For 14 crystals of space group Pmm2, the mean nearest-neighbour distance, formation energy and density were calculated with rev-vdW-DF2, using VASP. The results are given in the table below. No calculation was needed for the mean atomic mass, since it follows from the formula.

```json
[
  {"crystal": "Sr2TaBiO6", "mean atomic mass (u)": 66.12, "mean nearest-neighbour distance (Å)": 2.10, "formation energy (eV/atom)": -2.61, "density (g/cm³)": 6.521},
  {"crystal": "TiNiBr2O2", "mean atomic mass (u)": 49.73, "mean nearest-neighbour distance (Å)": 2.14, "formation energy (eV/atom)": -1.74, "density (g/cm³)": 4.667},
  {"crystal": "Nb3MoSe8", "mean atomic mass (u)": 83.87, "mean nearest-neighbour distance (Å)": 2.58, "formation energy (eV/atom)": -0.81, "density (g/cm³)": 6.455},
  {"crystal": "HfNbW2Se8", "mean atomic mass (u)": 105.90, "mean nearest-neighbour distance (Å)": 2.57, "formation energy (eV/atom)": -0.73, "density (g/cm³)": 8.057},
  {"crystal": "FeSbSO2", "mean atomic mass (u)": 48.33, "mean nearest-neighbour distance (Å)": 2.03, "formation energy (eV/atom)": -0.71, "density (g/cm³)": 5.336},
  {"crystal": "W2Se3S", "mean atomic mass (u)": 106.11, "mean nearest-neighbour distance (Å)": 2.50, "formation energy (eV/atom)": -0.65, "density (g/cm³)": 8.823},
  {"crystal": "GaB7P4N4", "mean atomic mass (u)": 20.33, "mean nearest-neighbour distance (Å)": 1.60, "formation energy (eV/atom)": -0.36, "density (g/cm³)": 2.656},
  {"crystal": "NbReW2Te8", "mean atomic mass (u)": 138.97, "mean nearest-neighbour distance (Å)": 2.73, "formation energy (eV/atom)": -0.15, "density (g/cm³)": 9.005},
  {"crystal": "Mo3SnTe8", "mean atomic mass (u)": 118.95, "mean nearest-neighbour distance (Å)": 2.78, "formation energy (eV/atom)": -0.11, "density (g/cm³)": 7.270},
  {"crystal": "GaB7As4N4", "mean atomic mass (u)": 31.32, "mean nearest-neighbour distance (Å)": 1.63, "formation energy (eV/atom)": -0.07, "density (g/cm³)": 3.826},
  {"crystal": "Al3P5N8", "mean atomic mass (u)": 21.74, "mean nearest-neighbour distance (Å)": 1.74, "formation energy (eV/atom)": 0.02, "density (g/cm³)": 3.015},
  {"crystal": "B2AsN", "mean atomic mass (u)": 27.64, "mean nearest-neighbour distance (Å)": 1.59, "formation energy (eV/atom)": 0.06, "density (g/cm³)": 3.384},
  {"crystal": "GaB7Sb4N4", "mean atomic mass (u)": 43.03, "mean nearest-neighbour distance (Å)": 1.67, "formation energy (eV/atom)": 0.24, "density (g/cm³)": 4.254},
  {"crystal": "SiPbC2", "mean atomic mass (u)": 64.83, "mean nearest-neighbour distance (Å)": 1.90, "formation energy (eV/atom)": 0.84, "density (g/cm³)": 6.821}
]
```

The mean nearest-neighbour distance ranges from 1.59 Å for B2AsN to 2.78 Å for Mo3SnTe8. The mean atomic mass and the mean nearest-neighbour distance mostly move in the same direction. A crystal with a higher mean atomic mass usually also has a larger mean nearest-neighbour distance. Comparing W2Se3S with Nb3MoSe8 shows an exception. The mean atomic mass of W2Se3S is higher (106.11 u against 83.87 u), while its mean nearest-neighbour distance is smaller (2.50 Å against 2.58 Å). The series GaB7P4N4 1.60 Å, GaB7As4N4 1.63 Å, GaB7Sb4N4 1.67 Å differs only in one element, taken further down the same group each time. Along it, the mean nearest-neighbour distance increases steadily.